This screening covers 8 single layers. For each crystal, the ionisation energy, electron affinity and minimum direct gap were computed at the LAK level using VASP. The geometries used here come from an earlier relaxation with rev-vdW-DF2.

```
crystal	ionisation energy (eV)	electron affinity (eV)	minimum direct gap (eV)
Sc2Ge2S5	6.2	4.750	1.44
ZrSe2	6.0	5.053	1.55
ZrSnS4	7.1	6.175	1.56
WS2	5.9	3.844	2.08
Si3H	4.9	3.431	2.11
SiC	5.1	2.256	2.92
ScHO2	5.5	0.861	4.61
BN	6.0	0.987	5.49
```

Of all crystals listed, BN has the largest minimum direct gap (5.49 eV). Sc2Ge2S5 has the smallest minimum direct gap (1.44 eV). The minimum direct gap generally decreases with increasing electron affinity. This holds for most, though not necessarily all, of the crystals. ZrSnS4 and Sc2Ge2S5 run against this trend. ZrSnS4 has the larger electron affinity (6.175 eV against 4.750 eV). Yet its minimum direct gap is larger, at 1.56 eV against 1.44 eV. Averaged over the 3 crystals that contain sulfur, the minimum direct gap is 1.69 eV. Averaged over the rest, it is 3.34 eV.